### Calculated electronic permittivity and band gap of crystals that contain silicon

Please find below the electronic permittivity and band gap of 10 crystals that contain silicon, which I calculated with AM05 in VASP. The structures were not relaxed in these calculations but had been relaxed with r2SCAN before.

| crystal | electronic relative permittivity | band gap (eV) |
|---|---|---|
| Lu2Si2O7 (C2/m) | 3.28 | 4.80 |
| TiSi2GeO8 (C2) | 2.67 | 4.42 |
| TiSiO4 (F-43m) | 2.60 | 4.05 |
| La2CdSiO6 (R-3) | 4.89 | 3.74 |
| Hf2SiSnO8 (I-4m2) | 4.26 | 3.57 |
| BeAl2SiN4 (I-42m) | 4.59 | 3.30 |
| Si5SnN8 (Pm) | 4.54 | 3.06 |
| Si2Ge3SnN8 (Pm) | 4.90 | 2.32 |
| SiN (Pnnm) | 5.27 | 1.56 |
| SiCN2 (Pmn2_1) | 5.55 | 1.52 |

Crystals with a larger band gap tend, on the whole, to have a lower electronic permittivity. An exception can be seen in Lu2Si2O7, whose band gap (4.80 eV) is larger than that of TiSiO4 (4.05 eV), while its electronic permittivity (3.28) is higher than that of TiSiO4 (2.60). The tendency does not hold for La2CdSiO6 and Si5SnN8 either. Of these two, La2CdSiO6 has the larger band gap (3.74 eV versus 3.06 eV), and yet its electronic permittivity of 4.89 is higher than that of Si5SnN8, which is 4.54. The highest electronic permittivity belongs to SiCN2 (5.55), and the lowest electronic permittivity to TiSiO4 (2.60). Taking separately the 5 crystals that contain oxygen, I find a mean electronic permittivity of 3.54, compared with 4.97 for the other crystals.